The density, mean nearest-neighbour distance and band gap of 11 crystals of space group I-4m2 that contain selenium are listed below. They were computed with Quantum ESPRESSO 7.5, using PBEsol. Band gaps calculated with PBEsol are usually smaller than measured ones.

```
crystal	density (g/cm³)	mean nearest-neighbour distance (Å)	band gap (eV)
Mg5SeS4	2.352	2.46	2.847
Zn2BeSeS2	4.262	2.25	2.327
Al2CuAsSe2	4.447	2.41	0.655
Zn2CdSeS2	4.860	2.39	1.238
MgCd2Se3	4.888	2.60	1.052
Zn5TeSe2S2	5.097	2.41	1.085
Mg3Hg2Se5	5.298	2.60	0.532
Sc2GeTe2Se2	5.345	2.77	0.000
MgCd4Te3Se2	5.382	2.71	0.685
MgPb4Te3Se2	6.032	2.93	0.426
Be2Hg3Se4S	7.035	2.43	0.000
```

The table shows an inverse link. A larger band gap mostly comes with a lower density. The tendency fails for Zn5TeSe2S2 and Al2CuAsSe2. Of the two, Zn5TeSe2S2 has the larger band gap, with 1.085 eV against 0.655 eV. But the density of Zn5TeSe2S2 is higher: 5.097 g/cm³ against 4.447 g/cm³. The same holds for MgCd4Te3Se2 and Mg3Hg2Se5. The band gap of MgCd4Te3Se2 is 0.685 eV, and that of Mg3Hg2Se5 is 0.532 eV. So MgCd4Te3Se2 has the larger band gap. But the density of MgCd4Te3Se2 is higher, with 5.382 g/cm³ against 5.298 g/cm³.